We calculated the mean nearest-neighbour distance, surface energy and work function of 17 films with (010) faces with r2SCAN. The calculations were run in the unnamed plane-wave code, and the results are collected in the table below.

| crystal | crystal structure | film | mean nearest-neighbour distance (Å) | surface energy (J/m²) | work function (eV) |
|---|---|---|---|---|---|
| W2C(010) | Pbcn | 6.0 Å | 2.077 | 3.29 | 4.370 |
| WMo(010) | Cmmm | 13.5 Å | 2.683 | 3.27 | 4.696 |
| VCoSi(010) | Pnma | 5.3 Å | 2.270 | 3.19 | 4.737 |
| LuRuB4(010) | Pbam | 17.1 Å | 1.950 | 3.09 | 4.494 |
| Nb2WCN2(010) | Amm2 | 8.8 Å | 2.140 | 3.08 | 4.258 |
| PtRu2(010) | Immm | 5.7 Å | 2.621 | 3.03 | 4.893 |
| TaNbP2(010) | Pc | 9.4 Å | 2.474 | 2.32 | 3.775 |
| Zr3TiN2(010) | Amm2 | 15.4 Å | 2.177 | 2.32 | 3.352 |
| Zr3HfO8(010) | Immm | 3.5 Å | 2.050 | 2.16 | 5.841 |
| Nb2VSn(010) | Ama2 | 3.7 Å | 2.546 | 2.09 | 4.728 |
| Ti3CoPd2Ge3(010) | Amm2 | 5.7 Å | 2.515 | 2.05 | 3.877 |
| TiSi(010) | Pnma | 7.3 Å | 2.445 | 2.01 | 3.963 |
| TaAsP(010) | C2/m | 5.0 Å | 2.432 | 1.96 | 4.676 |
| NiPdSi2(010) | Pmn2_1 | 21.5 Å | 2.335 | 1.80 | 4.863 |
| TiSiGe(010) | Fdd2 | 4.3 Å | 2.478 | 1.61 | 4.183 |
| AuSn4(010) | Ccce | 17.6 Å | 2.859 | 0.46 | 4.145 |
| PdSe2(010) | Pa-3 | 12.7 Å | 2.451 | 0.27 | 5.037 |

In this table the work function and the mean nearest-neighbour distance show no clear relation to each other. Of the crystals listed, Zr3HfO8(010) has the largest work function, at 5.841 eV, and Zr3TiN2(010) has the smallest work function, at 3.352 eV.